Calculated gap between filled and empty levels and outward shift of the neighbours of silicon vacancies in crystals that contain nitrogen

The following table holds the gap between filled and empty levels and outward shift of the neighbours of 17 silicon vacancies in crystals that contain nitrogen. All values come from calculations with r2SCAN in VASP.

```
crystal       crystal structure                                              defect  gap between filled and empty levels (eV)  mean outward shift of neighbours (Å)
Si3GeSn2N8                   Pm          Si vacancy (site 2 of 3), cell of 27 atoms                                       0.0                                 0.255
BaSi6N8O                   Imm2  Si vacancy (next to 3 N and 1 O), cell of 31 atoms                                       0.0                                 0.092
LiSi2N3                  Cmc2_1                        Si vacancy, cell of 35 atoms                                       0.3                                 0.161
Si3Ge2SnN8                   C2          Si vacancy (site 2 of 2), cell of 27 atoms                                       0.5                                 0.123
Si3N4                     I-43d                        Si vacancy, cell of 27 atoms                                       0.5                                 0.131
Si5GeN8                      Cc          Si vacancy (site 4 of 5), cell of 27 atoms                                       0.5                                 0.126
Si3Ge3N8                   P31c                        Si vacancy, cell of 27 atoms                                       0.5                                 0.118
ZrSi5N8                     I-4          Si vacancy (site 1 of 2), cell of 27 atoms                                       0.6                                −0.105
Zn4Si3GeN8                   P1          Si vacancy (site 2 of 3), cell of 31 atoms                                       0.6                                 0.299
HfSi2Ge2SnN8                 P1          Si vacancy (site 2 of 2), cell of 27 atoms                                       0.7                                 0.284
Zr3Si3N8                     R3                        Si vacancy, cell of 27 atoms                                       0.7                                 0.471
Ge2SiN4                   I-42d                        Si vacancy, cell of 27 atoms                                       0.8                                 0.089
Si2N2O                   Cmc2_1                        Si vacancy, cell of 29 atoms                                       0.9                                 0.138
Mg2SiGeN4                   I-4                        Si vacancy, cell of 39 atoms                                       1.0                                 0.352
HfSi3Ge2N8                   C2          Si vacancy (site 1 of 2), cell of 27 atoms                                       1.0                                −0.446
Si5SnN8                      Pm          Si vacancy (site 2 of 5), cell of 27 atoms                                       2.2                                −0.042
BeSiN2                    I-42d                        Si vacancy, cell of 31 atoms                                       3.7                                 0.626
```

The largest value of the outward shift of the neighbours belongs to the Si vacancy in BeSiN2 (0.626 Å) and the smallest to the Si vacancy in HfSi3Ge2N8 (−0.446 Å). Comparing the gap between filled and empty levels with the outward shift of the neighbours, we see no consistent pattern.